**Density, mean nearest-neighbour distance and maximum zone-centre phonon frequency without LO shift in crystals that contain zirconium**

For 8 crystals that contain zirconium, we calculated the density, mean nearest-neighbour distance and maximum zone-centre phonon frequency without LO shift with LDA, using the unnamed code. The results are collected in the table that follows. One column is different in kind: the mean atomic mass is simply worked out from the formula of each crystal. As a rule, LDA underestimates volumes slightly, which makes the calculated densities slightly too high.

```
crystal,density (g/cm³),mean atomic mass (u),mean nearest-neighbour distance (Å),"max. phonon at Γ, no LO shift (cm⁻¹)"
ZrTi3O8 (Cmmm),4.7,30.2,1.945,811
BaZrAl2O6 (R32),6.0,37.9,1.973,768
ZrHfO4 (P-4m2),8.6,55.6,2.060,666
ZrVSiN (R3m),5.9,46.1,2.196,591
BaLaZr2O6 (Fm-3m),6.6,55.5,2.232,812
BaZrO3 (cubic perovskite),6.4,55.3,2.245,527
ZrHfS4 (P-4m2),5.7,66.3,2.510,380
ZrHfSe4 (P-4m2),7.2,97.6,2.641,235
```

There is a general tendency in the table for a higher mean atomic mass to go along with a larger mean nearest-neighbour distance. One exception is ZrHfO4. Its mean atomic mass of 55.6 u is higher than the 55.3 u of BaZrO3, but its mean nearest-neighbour distance, at 2.060 Å, is smaller than that of BaZrO3, at 2.245 Å. The largest mean nearest-neighbour distance belongs to ZrHfSe4 (2.641 Å), while ZrTi3O8 has the smallest (1.945 Å).